## Computed distance to the site's neighbours, maximum atomic spin moment and change in volume per atom for a set of point defects in crystals that contain tin

For 6 point defects in crystals that contain tin, the distance to the site's neighbours, maximum atomic spin moment and change in volume per atom were calculated with PBE+D3(BJ), using the unnamed plane-wave code. The results are gathered in the table below.

\begin{tabular}{lrrrrr}
\hline
crystal & crystal structure & defect & mean distance to neighbours (Å) & max. spin moment of an atom (μB) & change in volume (\%) \\
\hline
VSnS4 & P2/m & Al-doped, cell of 24 atoms & 2.40 & 0.6 & -1.957 \\
SnO & P4/nmm & Cu-doped, −0.75\% biaxial strain in the (001) plane, cell of 32 atoms & 1.97 & 0.5 & -0.143 \\
SnS2 & CdI2 type & 5.56\% P, −1.6\% biaxial strain in the (0001) plane & 2.57 & 0.3 & -2.433 \\
SnPb2I6 & P-3m1 & Se-doped, cell of 36 atoms & 2.91 & 0.2 & -1.977 \\
ZnSn3O4 & I4mm & Ga-doped, cell of 32 atoms & 2.06 & 0.1 & -0.781 \\
MgSnO2 & Pm & In-doped, cell of 24 atoms & 2.34 & 0.1 & 2.346 \\
\hline
\end{tabular}

The change in volume per atom ranges from −2.433 % for SnS2 with 5.56% P to 2.346 % for In-doped MgSnO2. The distance to the site's neighbours and the change in volume per atom tend to move in opposite directions: where the distance to the site's neighbours is larger, the change in volume per atom is mostly smaller. Se-doped SnPb2I6 and SnS2 with 5.56% P are one example that goes against this tendency. Se-doped SnPb2I6 has the larger distance to the site's neighbours (2.91 Å against 2.57 Å), but its change in volume per atom is larger: −1.977 % against −2.433 %. The 3 crystals that contain oxygen have a mean change in volume per atom of 0.474 %, while the others average −2.122 %.